**A comparison of change in volume per atom and distance to the site's neighbours across point defects in crystals that contain silicon**

The table below lists the change in volume per atom and distance to the site's neighbours of 12 point defects in crystals that contain silicon, as calculated with PET-OMAD-S in UPET.

| crystal | crystal structure | defect | change in volume (%) | mean distance to neighbours (Å) |
|---|---|---|---|---|
| Si | Ia-3 | 1.56% Bi | 1.158 | 2.70 |
| TaSiC2 | P6_3mc | N-doped, cell of 32 atoms | -0.695 | 2.00 |
| TiTaSiGe | Pmm2 | 25% Al | 0.210 | 2.80 |
| HfTiSi2Ge2 | F222 | 25% Sc | 1.630 | 2.84 |
| TiSi | Cmmm | 12.5% Ge | 1.257 | 2.75 |
| SiGe | R3m | 20% Ga | 1.476 | 2.43 |
| HfSi2 | Cmcm | 12.5% Ga | 1.156 | 2.70 |
| Ta3WSi2 | C2 | 8.33% As | 0.332 | 2.62 |
| LaSi | Cmcm | 12.5% Zr | -3.403 | 3.34 |
| Si3Ge | P2/m | Al-doped, cell of 32 atoms | 0.871 | 2.43 |
| Hf2V2SiGe | P4mm | Zr-doped, cell of 24 atoms | 2.649 | 2.68 |
| Cr3Si | Pm-3n | 4.17% Nb | 2.047 | 2.65 |

Of the crystals listed, LaSi with 12.5% Zr has the largest distance to the site's neighbours, at 3.34 Å, and N-doped TaSiC2 the smallest distance to the site's neighbours, at 2.00 Å. Comparing the change in volume per atom with the distance to the site's neighbours across the table reveals no consistent pattern.